This table lists the mean nearest-neighbour distance, ionisation energy and minimum direct gap of 7 films with (001) faces, calculated with rev-vdW-DF2 in CP2K 2026.2.

\begin{tabular}{lrrrrr}
\hline
crystal & crystal structure & film & mean nearest-neighbour distance (Å) & ionisation energy (eV) & minimum direct gap (eV) \\
\hline
PbS(001) & – & 12 Å, Pb at the surface & 2.8041 & 4.3 & 1.276 \\
Sr2PdO3(001) & Immm & 19.1 Å & 2.1908 & 3.1 & 0.405 \\
CdPbS2(001) & – & 12 Å, Cd at the surface & 2.7099 & 5.0 & 1.348 \\
SnSe(001) & – & 12 Å, Se at the surface & 2.8106 & 4.3 & 0.587 \\
Sn2SeS(001) & – & 12 Å, S at the surface & 2.6987 & 4.3 & 0.793 \\
ScN(001) & rock salt & 6.8 Å & 2.1945 & 3.8 & 0.160 \\
PbSnS2(001) & – & 12 Å, Sn at the surface & 2.7099 & 4.7 & 1.154 \\
\hline
\end{tabular}

In most cases, the crystals with a higher ionisation energy also show a larger minimum direct gap. Not every pair fits. The ionisation energy of ScN(001) is higher than that of Sr2PdO3(001) (3.8 eV against 3.1 eV), and still the minimum direct gap of ScN(001) is smaller (0.160 eV against 0.405 eV). The 4 crystals that contain sulfur have a mean ionisation energy of 4.6 eV, the others one of 3.7 eV. At 5.0 eV, the ionisation energy of CdPbS2(001) is the highest ionisation energy here. The lowest ionisation energy is that of Sr2PdO3(001), at 3.1 eV.